Calculated values (PBE, SIESTA) of the densities of states near the Fermi level are tabulated for 8 crystals of space group R-3. The calculations used structures previously relaxed with PBEsol. The mean atomic mass requires no calculation beyond the formula.

| crystal | DOS within 0.2 eV of the Fermi level (states/eV per atom) | mean atomic mass (u) |
|---|---|---|
| VAlO3 | 0.516 | 25.18 |
| TiFeO3 | 0.391 | 30.34 |
| La2TiFeO6 | 0.319 | 47.75 |
| La2CdMoO6 | 0.397 | 58.22 |
| Zr3CN | 0.722 | 59.94 |
| Ba2LaIrO6 | 0.357 | 70.18 |
| Ge | 0.116 | 72.63 |
| WMo6 | 0.609 | 108.51 |

Zr3CN has the highest density of states near the Fermi level (0.722 states/eV per atom) and Ge the lowest density of states near the Fermi level (0.116 states/eV per atom). Sorting by the density of states near the Fermi level gives no clear ordering of the mean atomic mass.